Table of point defects in crystals that contain selenium with maximum shift of a host atom, gap between filled and empty levels, defect formation energy and outward shift of the neighbours

10 point defects in crystals that contain selenium, each with its maximum shift of a host atom, gap between filled and empty levels, defect formation energy and outward shift of the neighbours. The numbers come from my r2SCAN+D3(BJ) calculations in the unnamed code.

```
crystal	crystal structure	defect	max. shift of a host atom (Å)	gap between filled and empty levels (eV)	defect formation energy (eV)	mean outward shift of neighbours (Å)
GaIn3Se3S	P3m1	Ga vacancy, cell of 31 atoms	1.1	0.00	2.56	-0.525
BiSb5Te6Se3	Cm	Te vacancy (site 5 of 6), cell of 44 atoms	0.4	0.35	1.70	-0.157
Bi2TeSe2	R-3m	Se vacancy, cell of 34 atoms	0.1	0.54	1.91	-0.111
Sb2Se3	Pnma	Sb vacancy (6-fold site), cell of 39 atoms	0.4	0.00	2.99	-0.057
WMoSe2S2	P3m1	Se vacancy (site 1 of 4), cell of 35 atoms	0.1	0.31	2.95	-0.028
ZrSeS	P3m1	S-on-Se antisite (site 2 of 3), cell of 36 atoms	0.0	0.56	-0.45	-0.025
MoSeS	Pnma	Se-on-S antisite, cell of 24 atoms	0.0	0.99	0.49	0.021
Zr2SeS3	P3m1	Se-on-S antisite (site 3 of 3), cell of 54 atoms	0.0	0.83	0.50	0.031
W2Mo3Se7S3	Cm	W vacancy (next to 2 S and 4 Se), cell of 29 atoms	0.5	0.07	5.48	0.044
ZrTiSe2S2	P3m1	Zr vacancy, cell of 23 atoms	1.1	0.47	6.93	0.177
```

The maximum shift of a host atom and the gap between filled and empty levels tend to move in opposite directions here. The Zr vacancy in ZrTiSe2S2 and the Sb vacancy in Sb2Se3 go against this. The Zr vacancy in ZrTiSe2S2 has the larger maximum shift of a host atom (1.1 Å against 0.4 Å), yet its gap between filled and empty levels is larger: 0.47 eV against 0.00 eV. I split the table: 3 crystals contain zirconium, with a mean gap between filled and empty levels of 0.62 eV. The rest have a mean of 0.32 eV.